### Calculated lattice thermal conductivity at 300 K, volume per atom and band gap of crystals of space group P4_2/mnm

This table collects our r2SCAN results for the lattice thermal conductivity at 300 K, volume per atom and band gap of 8 crystals of space group P4_2/mnm. We run all calculations in VASP 6.6.1.

| crystal | lattice thermal conductivity at 300 K (W/(m K)) | volume per atom (Å³) | band gap (eV) |
|---|---|---|---|
| MgTe | 5.9 | 35.15 | 3.080 |
| AlSb | 19.7 | 31.08 | 1.077 |
| MgSe | 10.3 | 27.28 | 3.293 |
| AlAs | 34.0 | 23.94 | 1.784 |
| MgS | 20.2 | 23.53 | 4.080 |
| AlP | 53.7 | 21.42 | 2.161 |
| MgO | 81.3 | 12.29 | 4.168 |
| AlN | 247.5 | 10.80 | 4.528 |

AlSb gives the smallest band gap we find in this table, 1.077 eV, while AlN gives the largest band gap, 4.528 eV. As a tendency, the table pairs a larger volume per atom with a smaller band gap. The tendency does not hold for MgTe and AlAs. Although MgTe has the larger volume per atom of the two, 35.15 Å³ against 23.94 Å³, its band gap of 3.080 eV is larger than the 1.784 eV of AlAs.